## Films that contain aluminium: electron affinity, band gap and ionisation energy

The values of electron affinity, band gap and ionisation energy shown here for 19 films that contain aluminium were obtained from calculations with PBEsol, run in Quantum ESPRESSO.

| crystal | crystal structure | film | electron affinity (eV) | band gap (eV) | ionisation energy (eV) |
|---|---|---|---|---|---|
| TaAlO4(010) | C2/c | 10.0 Å | 3.8 | 3.19 | 7.010 |
| ScAl5N6(010) | C2/m | 8.8 Å | 4.0 | 0.71 | 4.686 |
| LiAlO2(001) | P4_12_12 | 11.0 Å | 2.5 | 3.86 | 6.340 |
| Li4TaAlO6(010) | Amm2 | 10.3 Å | 1.9 | 3.26 | 5.122 |
| AlBN2(100) | Pmn2_1 | 7.1 Å | 2.4 | 2.93 | 5.321 |
| Al4SbAs3(10-10) | – | 14 Å, Sb at the surface | 3.8 | 0.65 | 4.485 |
| Al5As4P(100) | I-4 | 4.5 Å | 4.9 | 0.72 | 5.607 |
| AlGaSbP(11-20) | P3m1 | 12.3 Å | 4.1 | 0.68 | 4.745 |
| AlBSbAs(11-20) | P3m1 | 7.5 Å | 4.3 | 0.23 | 4.539 |
| Sc3AlN4(010) | C2/m | 7.7 Å | 2.9 | 0.58 | 3.506 |
| Al2B3N5(100) | C2 | 12.5 Å | 2.2 | 3.50 | 5.670 |
| AlCuSe2(110) | I-42d | 3.9 Å | 3.4 | 2.45 | 5.842 |
| ScAlO3(001) | Pnma | 9.8 Å | 2.8 | 3.62 | 6.403 |
| Al5As2P3(11-20) | R3m | 5.9 Å | 5.2 | 0.26 | 5.474 |
| Al3Ga2As5(11-20) | R3m | 6.0 Å | 5.0 | 0.19 | 5.224 |
| NaAlO2(11-20) | R-3m | 8.6 Å | 1.9 | 3.08 | 5.012 |
| YAlO3(11-20) | P3m1 | 9.9 Å | 2.6 | 3.35 | 5.945 |
| Al4SbAs2P(11-20) | R3m | 4.1 Å | 3.8 | 1.80 | 5.594 |
| AlInTeC(11-20) | R3m | 7.7 Å | 4.0 | 0.95 | 4.916 |

There is a general tendency for a larger electron affinity to go with a smaller band gap. The comparison of ScAlO3(001) with NaAlO2(11-20) runs against the tendency: the electron affinity of ScAlO3(001) is larger (2.8 eV against 1.9 eV), whereas its band gap is larger (3.62 eV against 3.08 eV). The largest band gap in the table belongs to LiAlO2(001) (3.86 eV), the smallest to Al3Ga2As5(11-20) (0.19 eV).